**The elastic constant C44, bulk modulus and shear modulus of crystals of space group F-43m from calculation**

The table lists the elastic constant C44, bulk modulus and shear modulus of 17 crystals of space group F-43m, calculated with PET-MAD-S 1.6 in UPET.

```json
[
  {"crystal": "LuYAuOs", "C44 (GPa)": 47, "bulk modulus (GPa)": 108.17, "shear modulus (GPa)": 37},
  {"crystal": "LuYCuOs", "C44 (GPa)": 43, "bulk modulus (GPa)": 104.88, "shear modulus (GPa)": 37},
  {"crystal": "Li2GaAu", "C44 (GPa)": 55, "bulk modulus (GPa)": 64.80, "shear modulus (GPa)": 29},
  {"crystal": "BaLi4La", "C44 (GPa)": 5, "bulk modulus (GPa)": 14.05, "shear modulus (GPa)": 5},
  {"crystal": "KNaGeF6", "C44 (GPa)": 17, "bulk modulus (GPa)": 39.30, "shear modulus (GPa)": 21},
  {"crystal": "AlCu2Ag", "C44 (GPa)": 85, "bulk modulus (GPa)": 125.38, "shear modulus (GPa)": 29},
  {"crystal": "TiSiO4", "C44 (GPa)": 35, "bulk modulus (GPa)": 111.36, "shear modulus (GPa)": 25},
  {"crystal": "Ge5SnN8", "C44 (GPa)": 201, "bulk modulus (GPa)": 222.07, "shear modulus (GPa)": 141},
  {"crystal": "Li2AuSn", "C44 (GPa)": 55, "bulk modulus (GPa)": 62.09, "shear modulus (GPa)": 30},
  {"crystal": "LuYAgOs", "C44 (GPa)": 38, "bulk modulus (GPa)": 96.11, "shear modulus (GPa)": 34},
  {"crystal": "CaHfZnIr", "C44 (GPa)": 20, "bulk modulus (GPa)": 105.29, "shear modulus (GPa)": 26},
  {"crystal": "Mg2AlPd", "C44 (GPa)": 68, "bulk modulus (GPa)": 80.36, "shear modulus (GPa)": 34},
  {"crystal": "SrHfMoO6", "C44 (GPa)": 40, "bulk modulus (GPa)": 187.85, "shear modulus (GPa)": 75},
  {"crystal": "TiCu4Ru", "C44 (GPa)": 80, "bulk modulus (GPa)": 170.85, "shear modulus (GPa)": 86},
  {"crystal": "BaHfMoO6", "C44 (GPa)": 78, "bulk modulus (GPa)": 183.46, "shear modulus (GPa)": 103},
  {"crystal": "LiAlPtSn", "C44 (GPa)": 32, "bulk modulus (GPa)": 99.16, "shear modulus (GPa)": 12},
  {"crystal": "Zn4TeO7", "C44 (GPa)": 57, "bulk modulus (GPa)": 139.60, "shear modulus (GPa)": 33}
]
```

- Among these crystals, the bulk modulus was highest for Ge5SnN8, with 222.07 GPa, and lowest for BaLi4La, with 14.05 GPa.
- Crystals with a higher bulk modulus mostly showed a higher shear modulus as well.
- The tendency did not hold for TiSiO4 compared with Mg2AlPd: with a higher bulk modulus (111.36 GPa against 80.36 GPa), TiSiO4 had a lower shear modulus, 25 GPa against 34 GPa.
- Replacing one element by the next member of its group did not change the bulk modulus in a single direction: LuYCuOs 104.88 GPa, LuYAgOs 96.11 GPa, LuYAuOs 108.17 GPa.